The layer spacing, density of states near the Fermi level, mean nearest-neighbour distance and energy above the bulk reported here for 7 sheets that contain silicon are calculated values. I obtained them with rev-vdW-DF2, as implemented in VASP, and list them in the table.

\begin{tabular}{lrrrrr}
\hline
crystal & form & layer spacing (Å) & DOS within 0.2 eV of the Fermi level (states/eV per atom) & mean nearest-neighbour distance (Å) & energy above the bulk (J/m²) \\
\hline
CaSiTe3 & 2 layers & 10.78 & 0.684 & 2.908 & 0.4 \\
ZnSiTe3 & 2 layers & 9.81 & 0.426 & 2.732 & 0.4 \\
CdSiTe2Se & 2 layers & 10.28 & 0.390 & 2.779 & 0.3 \\
SiSnPbC & 2 layers & 8.55 & 0.274 & 2.212 & 0.3 \\
Si3SnPbC3 & 2 layers & 14.22 & 0.230 & 2.063 & 0.5 \\
Zn3SiSe & 3 layers & 6.94 & 0.210 & 2.468 & 0.4 \\
Si4SnPbC4 & 2 layers & 16.75 & 0.165 & 2.029 & 0.5 \\
\hline
\end{tabular}

I find the highest density of states near the Fermi level for CaSiTe3 (0.684 states/eV per atom) and the lowest density of states near the Fermi level for Si4SnPbC4 (0.165 states/eV per atom). I observe a general tendency for the density of states near the Fermi level to be higher in crystals whose mean nearest-neighbour distance is larger, with some exceptions. The trend breaks down for CdSiTe2Se relative to ZnSiTe3. Its mean nearest-neighbour distance is larger, at 2.779 Å against 2.732 Å, but its density of states near the Fermi level is lower, at 0.390 states/eV per atom against 0.426 states/eV per atom.